Point defects in crystals that contain hafnium: outward shift of the neighbours, defect formation energy, maximum shift of a host atom and density of states near the Fermi level

The table lists the outward shift of the neighbours, defect formation energy, maximum shift of a host atom and density of states near the Fermi level of 10 point defects in crystals that contain hafnium, calculated with r2SCAN in the unnamed plane-wave code.

```
crystal     crystal structure                                             defect  mean outward shift of neighbours (Å)  defect formation energy (eV)  max. shift of a host atom (Å)  DOS within 0.4 eV of the Fermi level (states/eV per atom)
HfNbW2C3                  R3m                       Nb vacancy, cell of 27 atoms                                  0.05                          4.78                          0.310                                                      0.318
ZrHfBe10               P6/mmm  Hf-on-Be antisite (site 2 of 3), cell of 36 atoms                                  0.19                          4.30                          0.196                                                      0.253
Zr3HfN4                  C2/m                       Hf vacancy, cell of 31 atoms                                  0.13                          2.25                          0.172                                                      0.260
Hf3ZnN                   Cmcm        Hf vacancy (14-fold site), cell of 29 atoms                                  0.06                          3.60                          0.147                                                      0.563
HfTa2Nb2C5                 Cm          C vacancy (site 1 of 5), cell of 29 atoms                                  0.09                          0.78                          0.121                                                      0.316
Hf2Ti3CN4                R-3m         N vacancy (next to 6 Ti), cell of 39 atoms                                  0.09                          3.01                          0.087                                                      0.356
HfTiMo2Si4               C2/m                Ti-on-Mo antisite, cell of 32 atoms                                  0.02                         -0.32                          0.084                                                      0.380
Hf2TaNbC4                C2/m          C vacancy (site 4 of 4), cell of 31 atoms                                  0.06                          1.45                          0.074                                                      0.276
HfMoN2                  P-6m2                       Hf vacancy, cell of 35 atoms                                  0.06                          0.08                          0.071                                                      0.470
Hf2TiCN2               I4/mmm                  C-on-N antisite, cell of 30 atoms                                 -0.02                          1.59                          0.054                                                      0.247
```

At 0.310 Å, the maximum shift of a host atom of the Nb vacancy in HfNbW2C3 is the largest in the table. The smallest is that of the C-on-N antisite in Hf2TiCN2, at 0.054 Å. Where the maximum shift of a host atom is larger, the defect formation energy is mostly higher too. The Ti-on-Mo antisite in HfTiMo2Si4 and the C-on-N antisite in Hf2TiCN2 go against this tendency. The maximum shift of a host atom of the Ti-on-Mo antisite in HfTiMo2Si4 is larger (0.084 Å against 0.054 Å), yet its defect formation energy is lower: -0.32 eV against 1.59 eV. Averaged over the 3 crystals that contain titanium, the maximum shift of a host atom is 0.075 Å. For the rest it is 0.156 Å.

Each defect is neutral, and its energy assumes that atoms are exchanged with the pure elements.